### Computed heat capacity at 300 K, entropy at 298 K and c-axis Drude plasma energy for a set of crystals that contain strontium

Below are 7 crystals that contain strontium. For each one, VASP calculations at the PBEsol level give the heat capacity at 300 K, entropy at 298 K and c-axis Drude plasma energy shown.

```
crystal,structure,isobaric heat capacity at 300 K (J/(K·mol of atoms)),entropy at 298 K (J/(K·mol of atoms)),c-axis Drude plasma energy (eV)
SrHg,CsCl type,26.02,54.42,5.142
SrPd2As2,I4/mmm,25.26,41.77,5.702
SrAg2Ge2,I4/mmm,25.12,41.59,6.484
SrPd5,P6/mmm,25.02,39.48,5.425
SrRu2As2,I4/mmm,24.04,33.69,3.934
SrFe2As2,I4/mmm,23.68,31.13,2.989
SrFe2P2,I4/mmm,22.06,24.98,3.155
```

Of all entries, SrAg2Ge2 shows the highest c-axis Drude plasma energy (6.484 eV) and SrFe2As2 the lowest (2.989 eV). Sort the table by c-axis Drude plasma energy, and the entropy at 298 K mostly increases along with it. Compare SrAg2Ge2 and SrHg: the c-axis Drude plasma energy is 6.484 eV for SrAg2Ge2 and 5.142 eV for SrHg, while the entropy at 298 K is 41.59 J/(K·mol of atoms) and 54.42 J/(K·mol of atoms). So SrAg2Ge2 has the higher c-axis Drude plasma energy but a lower entropy at 298 K.